Computed electron affinity, ionisation energy and minimum direct gap of selected films with (100) faces that contain fluorine

The table lists the electron affinity, ionisation energy and minimum direct gap of 7 films with (100) faces that contain fluorine, calculated with r2SCAN in VASP 6.6.1. The crystal structures had been relaxed beforehand with PBEsol.

```
crystal            crystal structure                    film  electron affinity (eV)  ionisation energy (eV)  minimum direct gap (eV)
Sr2Zn2SbAsF2(100)                  –  8 Å, Sb at the surface                    2.61                    3.35                     0.83
Sr2Zn2BiAsF2(100)                  –  8 Å, Bi at the surface                    2.53                    2.86                     0.33
SrZnNF(100)                   P4/nmm                   5.5 Å                    2.51                    3.50                     1.07
BaCdAsF(100)                  P4/nmm                  13.1 Å                    2.37                    3.65                     1.35
NaMgF3(100)                     Pnma                   5.5 Å                    1.50                    8.22                     6.72
BaIF(100)                     P4/nmm                   6.9 Å                    1.10                    5.02                     3.93
CsHF2(100)                    I4/mcm                   6.1 Å                    0.71                    8.03                     7.32
```

The electron affinity is largest for Sr2Zn2SbAsF2(100), with 2.61 eV, and smallest for CsHF2(100), with 0.71 eV. A larger electron affinity mostly goes with a smaller minimum direct gap. One departure from this is found for Sr2Zn2SbAsF2(100) compared with Sr2Zn2BiAsF2(100). The electron affinity is larger for Sr2Zn2SbAsF2(100) (2.61 eV against 2.53 eV), but the minimum direct gap is larger (0.83 eV against 0.33 eV). A mean electron affinity of 2.55 eV is obtained for the 3 crystals that contain zinc, compared with 1.42 eV for the rest.